The table lists the shear modulus, c-axis lattice thermal conductivity at 300 K and bulk modulus of 7 crystals that contain oxygen, calculated with PET-MAD-S 1.6+D3(BJ) in UPET 0.3.1.

```
crystal  structure  shear modulus (GPa)  c-axis lattice thermal conductivity at 300 K (W/(m K))  bulk modulus (GPa)
CaAlAsO     P6_3mc                 48.0                                                       7                76.3
CaAlPO      P6_3mc                 50.3                                                      10                85.1
ScInO3         R32                 77.5                                                      13               182.7
CaAlSbO     P6_3mc                 37.2                                                       5                62.4
CaAlBiO     P6_3mc                 33.4                                                       4                56.4
AlInO3         R32                100.3                                                      10               211.5
PdO2     CdI2 type                 46.4                                                       4                74.2
```

Across CaAlPO 10 W/(m K), CaAlAsO 7 W/(m K), CaAlSbO 5 W/(m K), CaAlBiO 4 W/(m K), where one element moves down its group, the c-axis lattice thermal conductivity at 300 K drops step by step. Crystals with a higher bulk modulus mostly have a higher c-axis lattice thermal conductivity at 300 K. Compare AlInO3 and ScInO3: AlInO3 has the higher bulk modulus (211.5 GPa, 182.7 GPa), but the lower c-axis lattice thermal conductivity at 300 K (10 W/(m K), 13 W/(m K)).